The table lists the lattice parameter a and minimum direct gap of 14 crystals with the zinc-blende structure, as calculated with TPSS in VASP.

<table>
<tr><th>crystal</th><th>a (Å)</th><th>minimum direct gap (eV)</th></tr>
<tr><td>CdTe</td><td>6.6117</td><td>0.8</td></tr>
<tr><td>AlN</td><td>4.3869</td><td>4.1</td></tr>
<tr><td>InP</td><td>5.9505</td><td>0.6</td></tr>
<tr><td>GaN</td><td>4.5314</td><td>1.6</td></tr>
<tr><td>BAs</td><td>4.8091</td><td>3.3</td></tr>
<tr><td>BP</td><td>4.5448</td><td>3.5</td></tr>
<tr><td>CdSe</td><td>6.2012</td><td>0.7</td></tr>
<tr><td>SiC</td><td>4.3645</td><td>4.5</td></tr>
<tr><td>ZnSe</td><td>5.6845</td><td>1.5</td></tr>
<tr><td>GaP</td><td>5.4822</td><td>1.9</td></tr>
<tr><td>BN</td><td>3.6253</td><td>9.2</td></tr>
<tr><td>SiGe</td><td>5.5912</td><td>1.6</td></tr>
<tr><td>BeO</td><td>3.8187</td><td>7.4</td></tr>
<tr><td>CdS</td><td>5.9352</td><td>1.2</td></tr>
</table>

- A general tendency is observed for the minimum direct gap to fall as the lattice parameter a rises.
- An exception is formed by CdTe and InP: CdTe has the larger lattice parameter a (6.6117 Å against 5.9505 Å), yet its minimum direct gap is larger (0.8 eV against 0.6 eV).
- Among the crystals listed, CdTe has the largest lattice parameter a, at 6.6117 Å, and BN the smallest, at 3.6253 Å.